# Densities of states near the Fermi level for a set of crystals of space group R3m

For 6 crystals of space group R3m, the densities of states near the Fermi level were calculated with r2SCAN using the unnamed code and are given below. Before the present calculations, all structures had been relaxed using PBE+D3(BJ). The mean atomic mass is not a result of the calculations but follows from the chemical formula.

| crystal | DOS within 0.2 eV of the Fermi level (states/eV per atom) | mean atomic mass (u) |
|---|---|---|
| ZrTiTe2N | 0.382 | 81.7 |
| ZnCuAsBr | 0.235 | 70.9 |
| ScCuAsCl | 0.464 | 54.7 |
| Mg2HgSnO4 | 0.026 | 54.0 |
| Mg2HgGeO4 | 0.230 | 48.2 |
| TaSe2 | 0.570 | 113.0 |

In most cases, the mean atomic mass is higher where the density of states near the Fermi level is higher. One departure is seen for ScCuAsCl, whose density of states near the Fermi level of 0.464 states/eV per atom is higher than the 0.382 states/eV per atom of ZrTiTe2N, while its mean atomic mass of 54.7 u is lower than the 81.7 u of ZrTiTe2N. The highest density of states near the Fermi level in the table is found for TaSe2 (0.570 states/eV per atom), the lowest for Mg2HgSnO4 (0.026 states/eV per atom).